## Mean nearest-neighbour distance and surface energy across films with (100) faces

The table lists the mean nearest-neighbour distance and surface energy of 12 films with (100) faces, calculated with PET-MAD-S 1.6 in UPET.

| crystal | crystal structure | film | mean nearest-neighbour distance (Å) | surface energy (J/m²) |
|---|---|---|---|---|
| TaRuN(100) | P4/nmm | 7.6 Å | 2.1143 | 3.0 |
| Ti2N(100) | I4_1/amd | 6.2 Å | 2.0213 | 2.2 |
| Al4N3F3(100) | C2 | 4.1 Å | 1.8508 | 2.1 |
| ZnSiN2(100) | Pna2_1 | 5.2 Å | 1.7147 | 1.9 |
| Al4CuRh(100) | I422 | 8.9 Å | 2.4912 | 1.7 |
| Cu3Si(100) | I4/mmm | 5.4 Å | 2.4685 | 1.5 |
| CaPdBN(100) | P4/nmm | 13.1 Å | 1.8354 | 1.3 |
| YSc2InN4(100) | I-4m2 | 6.9 Å | 2.2363 | 1.2 |
| Al2Cu(100) | C2/m | 13.4 Å | 2.5989 | 1.1 |
| NaZn2Ga2(100) | I4/mmm | 4.0 Å | 2.5631 | 0.7 |
| KNi2Se2(100) | I4/mmm | 5.8 Å | 2.4969 | 0.4 |
| Cd3Te2S(100) | I-4m2 | 4.5 Å | 2.6195 | 0.3 |

As the mean nearest-neighbour distance rises, the surface energy mostly drops, though not in every case. Compare TaRuN(100) and ZnSiN2(100): TaRuN(100) has the larger mean nearest-neighbour distance, 2.1143 Å against 1.7147 Å, yet its surface energy of 3.0 J/m² is higher than the 1.9 J/m² found for ZnSiN2(100).